# Calculated density and mean nearest-neighbour distance of crystals that contain mercury

Listed here are 13 crystals that contain mercury together with their density and mean nearest-neighbour distance. The calculations used PET-OMat-S as implemented in UPET.

| crystal | density (g/cm³) | mean nearest-neighbour distance (Å) |
|---|---|---|
| Mg3Hg2O5 (R-3m) | 7.841 | 2.21 |
| MnHgPb2O4 (P4/mmm) | 8.205 | 2.27 |
| Zn3Hg2TeSe2S2 (Pm) | 6.048 | 2.48 |
| Fe3Ni4Hg (Pmmm) | 10.127 | 2.50 |
| Zn3Hg2Te2Se2S (Cm) | 6.186 | 2.54 |
| Zn2Hg2Te2SeS (P3m1) | 6.400 | 2.55 |
| Hg6TeSeS4 (P3m1) | 7.294 | 2.62 |
| Hg3Se2S (P3m1) | 7.417 | 2.66 |
| MgCd2Hg3Se6 (P3m1) | 6.144 | 2.68 |
| Na4HgAs2 (R-3m) | 3.621 | 2.81 |
| MgCdHgTe3 (P3m1) | 5.551 | 2.85 |
| MgHg2 (I4/mmm) | 10.294 | 2.97 |
| HgPbTe2 (P-4m2) | 6.420 | 2.98 |

Of all entries, HgPbTe2 has the largest mean nearest-neighbour distance (2.98 Å) and Mg3Hg2O5 the smallest (2.21 Å). Across these crystals, knowing the density says little about the mean nearest-neighbour distance. Some of these crystals exist only on paper, and calculations like these cannot show which ones can be made.